**Comparing ionisation energy and minimum direct gap across films with (11-20) faces**

Here we look at 14 films with (11-20) faces. For each one the table gives ionisation energy and minimum direct gap, calculated with rev-vdW-DF2 using CP2K. A different method, PBEsol, was used to relax the structures first.

<table>
<tr><th>crystal</th><th>crystal structure</th><th>film</th><th>ionisation energy (eV)</th><th>minimum direct gap (eV)</th></tr>
<tr><td>NaTaO3(11-20)</td><td>R3c</td><td>8.2 Å</td><td>6.773</td><td>2.9</td></tr>
<tr><td>Zn3CdHgS5(11-20)</td><td>R3m</td><td>3.9 Å</td><td>5.966</td><td>2.2</td></tr>
<tr><td>Al2GaAs2P(11-20)</td><td>P3m1</td><td>4.0 Å</td><td>5.776</td><td>2.1</td></tr>
<tr><td>Ga3AlN4(11-20)</td><td>P3m1</td><td>7.9 Å</td><td>5.978</td><td>1.9</td></tr>
<tr><td>Zn3Hg2S5(11-20)</td><td>R3m</td><td>5.9 Å</td><td>6.109</td><td>1.8</td></tr>
<tr><td>Pb3SeS2(11-20)</td><td>P-3m1</td><td>4.2 Å</td><td>4.754</td><td>1.8</td></tr>
<tr><td>Al2AsP(11-20)</td><td>R3m</td><td>7.9 Å</td><td>5.771</td><td>1.6</td></tr>
<tr><td>Cd2SeS(11-20)</td><td>R3m</td><td>6.3 Å</td><td>5.853</td><td>1.6</td></tr>
<tr><td>CdHgTeSe(11-20)</td><td>R3m</td><td>4.5 Å</td><td>5.358</td><td>1.4</td></tr>
<tr><td>MgSnN2(11-20)</td><td>P3m1</td><td>3.4 Å</td><td>5.846</td><td>1.4</td></tr>
<tr><td>CaScTlN2(11-20)</td><td>R3m</td><td>6.8 Å</td><td>3.945</td><td>1.3</td></tr>
<tr><td>SiGe3Sn2(11-20)</td><td>P3m1</td><td>8.4 Å, H-capped</td><td>4.689</td><td>1.2</td></tr>
<tr><td>Al3InSb3As(11-20)</td><td>R3m</td><td>17.3 Å</td><td>4.772</td><td>0.5</td></tr>
<tr><td>ZnSnSbAs(11-20)</td><td>R3m</td><td>10.6 Å</td><td>4.912</td><td>0.4</td></tr>
</table>

- On the whole, a higher ionisation energy goes with a larger minimum direct gap in this table. A few crystals may not follow this.
- Not every pair fits. Compare MgSnN2(11-20) (ionisation energy 5.846 eV, minimum direct gap 1.4 eV) with Pb3SeS2(11-20) (ionisation energy 4.754 eV, minimum direct gap 1.8 eV). The ionisation energy is higher for MgSnN2(11-20), and yet the minimum direct gap is smaller.
- The same kind of exception appears for ZnSnSbAs(11-20) and CaScTlN2(11-20). Although ZnSnSbAs(11-20) has the higher ionisation energy of the two (4.912 eV against 3.945 eV), its minimum direct gap of 0.4 eV is smaller than that of CaScTlN2(11-20), which is 1.3 eV.
- The highest ionisation energy in this set belongs to NaTaO3(11-20), and the lowest ionisation energy belongs to CaScTlN2(11-20). Their values are 6.773 eV and 3.945 eV.
- Pb3SeS2(11-20) has an ionisation energy of 4.754 eV and Al3InSb3As(11-20) one of 4.772 eV, so the two are nearly equal in this respect. Their minimum direct gap tells a different story: 1.8 eV for Pb3SeS2(11-20), 0.5 eV for Al3InSb3As(11-20).